The longitudinal speed of sound, shear modulus and minimum optical phonon frequency of crystals of space group C2/m

I ran GFN1-xTB calculations in tblite for 11 crystals of space group C2/m, and the table below gives the longitudinal speed of sound, shear modulus and minimum optical phonon frequency that came out of them. I included the mean atomic mass, though it comes from the formula alone and not from the calculations.

<table>
<tr><th>crystal</th><th>mean atomic mass (u)</th><th>longitudinal speed of sound (km/s)</th><th>shear modulus (GPa)</th><th>min. optical phonon at Γ (cm⁻¹)</th></tr>
<tr><td>CdPb5Se6</td><td>135.19</td><td>3.116</td><td>28</td><td>30.24</td></tr>
<tr><td>CrW7</td><td>167.36</td><td>5.209</td><td>133</td><td>99.15</td></tr>
<tr><td>Ga4SnO8</td><td>40.43</td><td>5.288</td><td>41</td><td>75.96</td></tr>
<tr><td>NbW6</td><td>170.85</td><td>5.355</td><td>143</td><td>86.30</td></tr>
<tr><td>HfV3C4</td><td>47.42</td><td>6.450</td><td>106</td><td>140.78</td></tr>
<tr><td>Si5Sn</td><td>43.19</td><td>6.554</td><td>37</td><td>46.85</td></tr>
<tr><td>V3CN2</td><td>32.14</td><td>7.019</td><td>92</td><td>92.09</td></tr>
<tr><td>HfTi3C4</td><td>46.27</td><td>7.355</td><td>130</td><td>153.37</td></tr>
<tr><td>Ti3CN2</td><td>30.60</td><td>8.633</td><td>117</td><td>117.84</td></tr>
<tr><td>Ti5MoC6</td><td>33.95</td><td>8.718</td><td>137</td><td>159.79</td></tr>
<tr><td>Ti5C2N3</td><td>30.54</td><td>8.767</td><td>122</td><td>187.53</td></tr>
</table>

Of all the crystals in the table, Ti5C2N3 has the highest minimum optical phonon frequency, at 187.53 cm⁻¹, while CdPb5Se6 has the lowest, at 30.24 cm⁻¹. The longitudinal speed of sound and the minimum optical phonon frequency broadly go together here, so that a higher longitudinal speed of sound usually comes with a higher minimum optical phonon frequency.

An example that does not follow the pattern is Si5Sn, whose longitudinal speed of sound of 6.554 km/s exceeds the 5.209 km/s of CrW7, while the minimum optical phonon frequency of Si5Sn (46.85 cm⁻¹) is lower than that of CrW7 (99.15 cm⁻¹). V3CN2 is likewise out of line when set next to HfV3C4. It has the higher longitudinal speed of sound of the two (7.019 km/s, against 6.450 km/s for HfV3C4), while its minimum optical phonon frequency of 92.09 cm⁻¹ is lower than the 140.78 cm⁻¹ found for HfV3C4.